# Transverse speed of sound, elastic constant C33 and mean nearest-neighbour distance for a set of crystals of space group R3

The calculations used SevenNet-0 in SevenNet and cover 12 crystals of space group R3. For each, the table gives the transverse speed of sound, elastic constant C33 and mean nearest-neighbour distance.

```
crystal     transverse speed of sound (km/s)  C33 (GPa)  mean nearest-neighbour distance (Å)
KNaSb2O6                               2.476      24.82                               2.1088
La2TiBiO6                              1.918      47.39                               2.1315
Ti2MnSnO6                              2.858     137.52                               1.9769
Hf2FeNiO6                              1.901     153.19                               2.0513
Ti2RuBiO6                              2.103     170.35                               2.0319
MgZnGeSnO6                             3.088     197.66                               1.9750
LuScAlInO6                             3.278     198.21                               2.0114
Mg2HfGeO6                              3.472     215.64                               1.9821
ScAl2InO6                              4.165     228.09                               1.9375
Ni3SO6                                 3.501     229.61                               1.7971
Sc2GaInO6                              3.570     230.66                               2.0391
Li2TaSbO6                              3.746     252.62                               1.9845
```

In most cases, the crystals with the higher elastic constant C33 also have the higher transverse speed of sound. A departure from this pattern appears for Hf2FeNiO6 and KNaSb2O6. The elastic constant C33 is higher for Hf2FeNiO6 (153.19 GPa) than for KNaSb2O6 (24.82 GPa), yet the transverse speed of sound is lower for Hf2FeNiO6 (1.901 km/s) than for KNaSb2O6 (2.476 km/s). Li2TaSbO6 shows the highest elastic constant C33, 252.62 GPa. At the other end, KNaSb2O6 has the lowest elastic constant C33, 24.82 GPa. Averaged over the 3 crystals that contain titanium, the elastic constant C33 is 118.42 GPa, against 192.28 GPa for the rest.